For 14 crystals of space group Pnma, the following table gives the band gap, mean nearest-neighbour distance and density as calculated with rVV10 in the unnamed plane-wave code. Unlike the other columns, the mean atomic mass needs no calculation: it comes straight from the formula.

```
crystal	mean atomic mass (u)	band gap (eV)	mean nearest-neighbour distance (Å)	density (g/cm³)
WTe2	146.35	0.00	2.79	9.0
BiTeBr	138.83	1.11	3.07	6.7
Bi2Se3	130.97	0.84	2.84	7.3
SnTe	123.16	0.25	3.01	6.0
GeTe	100.11	0.64	2.89	5.7
WS2	82.65	0.00	2.44	7.2
As2Se3	77.35	0.47	2.50	5.0
SnO	67.35	1.50	2.16	5.6
Sc2Se3	65.37	0.27	2.77	5.0
Se2C	56.65	1.70	1.72	3.3
SeC2S2N2	27.88	1.82	1.48	2.4
TeH4CN2	21.46	2.33	1.20	2.6
H9C14I	12.67	2.43	1.18	1.9
H4CN2O	7.51	4.89	1.09	1.5
```

No crystal here goes above the mean nearest-neighbour distance of BiTeBr, which is 3.07 Å, or below that of H4CN2O, which is 1.09 Å. The mean nearest-neighbour distance and the mean atomic mass mostly go up together in this table: a larger mean nearest-neighbour distance usually comes with a higher mean atomic mass. SnTe goes against this: its mean nearest-neighbour distance is larger than that of WTe2 (3.01 Å against 2.79 Å), yet its mean atomic mass is lower (123.16 u against 146.35 u). The mean nearest-neighbour distance of WTe2, 2.79 Å, is very close to that of Sc2Se3, 2.77 Å. Their mean atomic mass is not: 146.35 u for WTe2 and 65.37 u for Sc2Se3.